**Computed density, formation energy and mean nearest-neighbour distance for a set of crystals that contain tin**

We begin with a table of 11 crystals that contain tin and their density, formation energy and mean nearest-neighbour distance. The values come from calculations with PBEsol, carried out in GPAW. The column with the mean atomic mass is not calculated. Its values follow from the formula of each crystal.

| crystal | mean atomic mass (u) | density (g/cm³) | formation energy (eV/atom) | mean nearest-neighbour distance (Å) |
|---|---|---|---|---|
| Zr2Ge2SnC (P3m1) | 76 | 5.6 | 0.2028 | 2.426 |
| Si2GeSn (Cm) | 62 | 4.3 | 0.1011 | 2.437 |
| Si8Ge3Sn (P3m1) | 47 | 3.6 | 0.0735 | 2.394 |
| Co2Cu3AuSn6 (P312) | 101 | 9.2 | −0.0980 | 2.561 |
| Co3AuSn4 (P2/m) | 106 | 9.9 | −0.1159 | 2.544 |
| ZnSnTe3 (R3m) | 113 | 7.0 | −0.1553 | 2.853 |
| Ge3Sn2Te4Se (Cm) | 104 | 6.3 | −0.1844 | 2.812 |
| Nb8Ni2SiSn (P422) | 84 | 8.5 | −0.2073 | 2.550 |
| Hf2CoCuSn2 (P3m1) | 119 | 11.1 | −0.4527 | 2.614 |
| SnO2 (P3_221) | 50 | 5.1 | −1.3722 | 1.951 |
| Al2SnPbO6 (Fm-3m) | 48 | 7.5 | −1.8584 | 2.026 |

Of all the crystals listed, ZnSnTe3 has the largest mean nearest-neighbour distance, at 2.853 Å. The smallest mean nearest-neighbour distance belongs to SnO2, at 1.951 Å. There is a tendency in the table for the mean nearest-neighbour distance to be larger where the mean atomic mass is higher.

The tendency is not without exceptions. Compare Co3AuSn4 with Co2Cu3AuSn6: the mean atomic mass of Co3AuSn4, 106 u, is higher than the 101 u of Co2Cu3AuSn6, and yet the mean nearest-neighbour distance of Co3AuSn4, 2.544 Å, is smaller than that of Co2Cu3AuSn6, 2.561 Å. A further exception is SnO2 compared with Si8Ge3Sn: its mean atomic mass is higher (50 u against 47 u), yet its mean nearest-neighbour distance is smaller (1.951 Å against 2.394 Å).